Calculations with PBEsol in the unnamed code gave the transverse speed of sound and maximum atomic spin moment of 9 crystals that contain iron, which are collected in the table. Unlike the other columns, the mean atomic mass was not calculated but derived from the formula.

| crystal | structure | transverse speed of sound (km/s) | mean atomic mass (u) | max. spin moment of an atom (μB) |
|---|---|---|---|---|
| TiFe2O4 | spinel | 3.2 | 32 | 3.348 |
| FeF2 | rutile | 2.8 | 31 | 3.270 |
| MnFePdSi | F-43m | 2.9 | 61 | 3.110 |
| Fe2Ni5Pd | I4/mmm | 3.3 | 64 | 2.958 |
| FeCo2Pb | Heusler | 1.7 | 95 | 2.947 |
| Al3Fe4 | I4/mmm | 3.4 | 43 | 2.108 |
| Fe3Ni | Cu3Au type | 3.4 | 57 | 1.783 |
| AlFe2Sn | P-3m1 | 3.3 | 64 | 0.751 |
| Fe2SiGe3 | I4mm | 3.6 | 60 | 0.153 |

Among these crystals the transverse speed of sound is highest for Fe2SiGe3 (3.6 km/s) and lowest for FeCo2Pb (1.7 km/s). The data indicate that a smaller maximum atomic spin moment is usually found alongside a higher transverse speed of sound. An exception is found in TiFe2O4 and FeCo2Pb: the transverse speed of sound of TiFe2O4 is higher (3.2 km/s against 1.7 km/s), but its maximum atomic spin moment of 3.348 μB is larger than the 2.947 μB of FeCo2Pb. Likewise, Al3Fe4 has the higher transverse speed of sound when compared with AlFe2Sn, with 3.4 km/s against 3.3 km/s. Its maximum atomic spin moment is nevertheless larger: 2.108 μB for Al3Fe4 and 0.751 μB for AlFe2Sn.